# Minimum direct gaps across crystals that contain selenium

For 6 crystals that contain selenium I calculated the minimum direct gaps with RS-DDH, using VASP 6.6.1, and collected the results in the table below. Before these calculations, the structures had been relaxed with a different method, HSE06+D3. The mean atomic mass is listed for reference. It is fixed by the composition, not computed.

```
crystal   structure  minimum direct gap (eV)  mean atomic mass (u)
MgAl2Se4       R-3m                     2.67                 56.31
Se2C           Pbcn                     4.18                 56.65
MgSc2Se4       R-3m                     3.24                 61.44
MgGa2Se4       R-3m                     1.58                 68.52
GaSe          P-6m2                     1.88                 74.35
Sb2Se3         Pnma                     1.28                 96.09
```

- The largest minimum direct gap in the table belongs to Se2C (4.18 eV). The smallest belongs to Sb2Se3 (1.28 eV).
- Looking down the columns, crystals with a larger minimum direct gap usually show a lower mean atomic mass.
- Se2C and MgAl2Se4 go against the trend. The minimum direct gap is larger for Se2C (4.18 eV versus 2.67 eV), but the mean atomic mass of Se2C (56.65 u) is higher than that of MgAl2Se4 (56.31 u).